Density of states near the Fermi level and Fermi velocity of crystals of space group R-3m

We calculated the density of states near the Fermi level and Fermi velocity of 10 crystals of space group R-3m. The method was revPBE. The calculations ran in GPAW 26.7.0. Structure relaxation was done separately, with PBE. The column with the mean atomic mass needs no calculation. The formula determines it.

```
crystal  DOS within 0.2 eV of the Fermi level (states/eV per atom)  mean atomic mass (u)  mean Fermi velocity (×10⁵ m/s)
TaNbC2                                                         0.3                    74                             7.3
TaWC2                                                          0.4                    97                             7.3
TaVC2                                                          0.4                    64                             4.8
TaMoC2                                                         0.5                    75                             5.6
Hg2SeS                                                         0.5                   128                             4.9
MgSiSb2                                                        0.5                    74                             7.0
CoNiO2                                                         0.7                    37                             1.3
NbCu                                                           0.9                    78                             5.2
NbMn                                                           1.0                    74                             4.5
NbCr                                                           1.1                    72                             4.3
```

NbCr has the highest density of states near the Fermi level, with 1.1 states/eV per atom. TaNbC2 has the lowest, with 0.3 states/eV per atom. The density of states near the Fermi level and the Fermi velocity tend to move in opposite directions. There may be exceptions. An exception is TaMoC2. Its density of states near the Fermi level of 0.5 states/eV per atom is higher than the 0.4 states/eV per atom of TaVC2. Its Fermi velocity of 5.6 ×10⁵ m/s is higher than the 4.8 ×10⁵ m/s of TaVC2. Compare NbMn with CoNiO2. The density of states near the Fermi level is 1.0 states/eV per atom for NbMn and 0.7 states/eV per atom for CoNiO2. NbMn thus has the higher density of states near the Fermi level. Its Fermi velocity is nevertheless higher, with 4.5 ×10⁵ m/s versus 1.3 ×10⁵ m/s. This is another exception. Group the crystals by whether they contain tantalum. There are 4 that do, with a mean density of states near the Fermi level of 0.4 states/eV per atom. The others have a mean density of states near the Fermi level of 0.8 states/eV per atom.